**Table of band gap and effective electron mass for crystals that contain oxygen**

Using VASP 6.6.1, the band gap and effective electron mass of 9 crystals that contain oxygen were calculated with r2SCAN. The results are tabulated below. Before these calculations, the structures were relaxed with PBEsol. The mean atomic mass is not a calculated result. It follows directly from the chemical formula.

| crystal | band gap (eV) | mean atomic mass (u) | electron mass (mₑ) |
|---|---|---|---|
| Ca3ZrTi2O9 (P-3m1) | 2.780 | 30.1 | 0.7 |
| Mg2SiSnO6 (R3) | 4.265 | 29.1 | 0.4 |
| Hf2TiO6 (P-3m1) | 2.302 | 55.6 | 2.2 |
| BaZrHfSnO6 (Fmm2) | 3.439 | 62.2 | 0.8 |
| ZrHfTiGeO8 (Pm) | 2.387 | 43.2 | 1.0 |
| SiGeP2O (Cc) | 1.344 | 35.7 | 0.4 |
| Lu2TaNbO8 (P2) | 3.987 | 62.6 | 4.0 |
| Al3InCd2O8 (Cm) | 1.700 | 39.2 | 0.3 |
| Nb2Te2O9 (Fdd2) | 3.187 | 45.0 | 1.2 |

Where the mean atomic mass is higher, the effective electron mass is usually larger too. Not all crystals follow this pattern. For BaZrHfSnO6, the mean atomic mass is 62.2 u and thus higher than the 45.0 u of Nb2Te2O9, while the effective electron mass of BaZrHfSnO6 (0.8 mₑ) is smaller than that of Nb2Te2O9 (1.2 mₑ).

A similar mean atomic mass, 62.2 u for BaZrHfSnO6 and 62.6 u for Lu2TaNbO8, is accompanied by a clearly different effective electron mass: 0.8 mₑ and 4.0 mₑ respectively. The largest effective electron mass in the table is found for Lu2TaNbO8 (4.0 mₑ), the smallest for Al3InCd2O8 (0.3 mₑ).